Films with (110) faces and their work function and density of states near the Fermi level

This table collects work function and density of states near the Fermi level for 10 films with (110) faces, each calculated with LDA in GPAW. The crystal structures were relaxed beforehand with PBE.

| crystal | crystal structure | film | work function (eV) | DOS within 0.2 eV of the Fermi level (states/eV per atom) |
|---|---|---|---|---|
| CuAu(110) | P4/mmm | 4.0 Å | 5.4 | 0.34 |
| Ir(110) | fcc | 4.1 Å | 5.2 | 1.66 |
| CuSnP2(110) | I-42d | 7.9 Å | 5.2 | 0.47 |
| Ga2SbN(110) | – | 9 Å, N at the surface | 5.1 | 0.64 |
| Al3Rh(110) | P4/mmm | 6.1 Å | 4.7 | 0.65 |
| ScTaGe4(110) | F222 | 6.7 Å | 4.6 | 0.47 |
| LiAg2Ge(110) | Heusler | 9.1 Å | 4.5 | 0.34 |
| HfGa2Co3(110) | – | 12 Å, Hf at the surface | 4.4 | 0.64 |
| HfN(110) | rock salt | 14.5 Å | 3.9 | 0.38 |
| Co(110) | fcc | 5.0 Å | 3.8 | 1.31 |

Across these crystals, knowing the density of states near the Fermi level says little about the work function. Work function ranges from 3.8 eV for Co(110) up to 5.4 eV for CuAu(110).